We report the density, minimum direct gap and mean nearest-neighbour distance of 10 crystals of space group I-4. Every value results from a calculation with LDA in SIESTA.

```
crystal,density (g/cm³),minimum direct gap (eV),mean nearest-neighbour distance (Å)
Li2CuPS4,2.769,2.03,2.1718
ZrHfSi2O8,6.647,4.50,1.7283
Al2CdTe4,5.210,1.76,2.6475
HfZn4SiO8,5.959,2.75,1.8191
LiZnPS4,2.768,2.81,2.1413
Zn4SiGeO8,5.213,2.59,1.7726
ZnAg2GeS4,4.857,0.84,2.3177
ZrHfGe2O8,7.417,4.01,1.8404
CuAu2PS4,6.846,0.63,2.2051
ZrHfSn2O8,7.906,3.15,2.0198
```

Of all entries, ZrHfSi2O8 shows the largest minimum direct gap, at 4.50 eV, while CuAu2PS4 shows the smallest minimum direct gap, at 0.63 eV. A larger mean nearest-neighbour distance mostly goes with a smaller minimum direct gap in this set. Compared with Zn4SiGeO8, ZrHfSn2O8 has a larger mean nearest-neighbour distance (2.0198 Å against 1.7726 Å), yet a larger minimum direct gap (3.15 eV against 2.59 eV), contrary to the trend. Another exception involves CuAu2PS4 and Al2CdTe4. Here Al2CdTe4 shows the larger mean nearest-neighbour distance, 2.6475 Å against 2.2051 Å, and nevertheless a larger minimum direct gap, 1.76 eV against 0.63 eV for CuAu2PS4. The minimum direct gap drops steadily through ZrHfSi2O8 4.50 eV, ZrHfGe2O8 4.01 eV, ZrHfSn2O8 3.15 eV, where a single element descends its group.